For this exercise we took 10 films with (010) faces and calculated their density of states near the Fermi level, maximum atomic spin moment and work function with r2SCAN, using the unnamed plane-wave code. The results are in the table. Before these calculations, the crystal structures had been relaxed with PBE.

| crystal | crystal structure | film | DOS within 0.2 eV of the Fermi level (states/eV per atom) | max. spin moment of an atom (μB) | work function (eV) |
|---|---|---|---|---|---|
| Fe3CoNiPt(010) | Amm2 | 3.7 Å | 0.959 | 3.2 | 4.67 |
| MnFe2Co(010) | Imm2 | 8.1 Å | 0.802 | 3.6 | 4.77 |
| MnFe6Co(010) | – | 8 Å, Mn at the surface | 0.761 | 3.7 | 4.78 |
| Fe2CoPt(010) | Immm | 8.5 Å | 0.699 | 3.2 | 4.91 |
| GdScSi2(010) | Amm2 | 8.3 Å | 0.618 | 7.3 | 3.48 |
| CaEuSb4(010) | – | 9 Å, Eu at the surface | 0.565 | 6.8 | 3.70 |
| Mn2WB4(010) | Immm | 4.6 Å | 0.507 | 2.9 | 5.02 |
| MnCuAs(010) | Pnma | 3.7 Å | 0.494 | 4.1 | 4.00 |
| CrSb2(010) | Pnnm | 6.9 Å | 0.439 | 3.5 | 4.86 |
| TiVO4(010) | Cmmm | 13.1 Å | 0.292 | 0.9 | 5.77 |

Looking down the maximum atomic spin moment column, we found the largest value for GdScSi2(010) (7.3 μB) and the smallest for TiVO4(010) (0.9 μB). The maximum atomic spin moment and the work function tended to move in opposite directions. Crystals whose maximum atomic spin moment was larger mostly had a work function that was smaller. The trend did not hold for every pair. MnFe6Co(010) had the larger maximum atomic spin moment (3.7 μB against 3.2 μB), yet its work function (4.78 eV) was larger than that of Fe3CoNiPt(010) (4.67 eV).